The table below lists the minimum direct gap, ionisation energy and electron affinity of 10 films with (10-10) faces, calculated with PBE0@PBE in GPAW. Before these calculations, all structures were relaxed with PBEsol.

```
crystal,crystal structure,film,minimum direct gap (eV),ionisation energy (eV),electron affinity (eV)
CsMgCl3(10-10),P6_3/mmc,18.7 Å,7.19,7.64,0.445
SiC(10-10),wurtzite,"5.3 Å, H-capped",5.28,6.06,0.946
KMgSb(10-10),P6_3mc,4.2 Å,2.81,4.26,2.110
Rb2LiRhCl6(10-10),P-3m1,11.9 Å,4.18,6.80,2.619
ZnTe(10-10),wurtzite,7.4 Å,3.33,6.05,2.723
GaP(10-10),–,"10 Å, P at the surface",2.91,6.00,3.240
GaAs(10-10),wurtzite,6.9 Å,2.43,5.67,3.305
CdPbS2(10-10),R-3m,5.8 Å,2.59,5.85,3.316
AlInO3(10-10),P6_3/mmc,5.6 Å,3.90,7.66,3.757
CdS(10-10),wurtzite,14.3 Å,3.00,6.95,3.941
```

The minimum direct gap and the ionisation energy tend to rise together: where the minimum direct gap is larger, the ionisation energy is mostly higher too. The comparison of SiC(10-10) with AlInO3(10-10) departs from the trend: the minimum direct gap is 5.28 eV for SiC(10-10) and 3.90 eV for AlInO3(10-10), but the ionisation energy is 6.06 eV and 7.66 eV, so SiC(10-10) has the lower value. The largest minimum direct gap in the table belongs to CsMgCl3(10-10) (7.19 eV), the smallest to GaAs(10-10) (2.43 eV).